**Volume per atom, band gap and effective electron mass of crystals that contain aluminium**

Using VASP at the HSE06 level, we obtain the volume per atom, band gap and effective electron mass for 10 crystals that contain aluminium. The table below summarizes them.

```
crystal             volume per atom (Å³)  band gap (eV)  electron mass (mₑ)
LaYAl2O6 (P4/mmm)                 10.348            4.6               0.455
AlHgNO (Pmma)                     15.922            3.2               0.570
AlGaTeS2 (Cc)                     25.949            3.0               0.407
NaAl2AgSe4 (I-4)                  25.623            2.8               0.196
Mg2AlCuTe4 (I-42m)                30.599            2.5               0.170
LiAlCd2Te4 (I-42m)                32.644            2.4               0.163
NaAlCd2Te4 (I-42m)                34.832            2.0               0.150
Al2Ga4As3P3 (P3m1)                21.604            1.8               0.198
AlIn6Sb7 (R3)                     34.140            0.6               0.031
AlAgTe2 (P3m1)                    26.864            0.5               0.222
```

As a rule, though not without exception, the crystals with the larger volume per atom show the smaller effective electron mass. Compare AlGaTeS2 with Al2Ga4As3P3. The volume per atom of AlGaTeS2 is larger (25.949 Å³ against 21.604 Å³), while its effective electron mass is larger (0.407 mₑ against 0.198 mₑ). AlHgNO shows the largest effective electron mass in the table (0.570 mₑ), while AlIn6Sb7 shows the smallest (0.031 mₑ).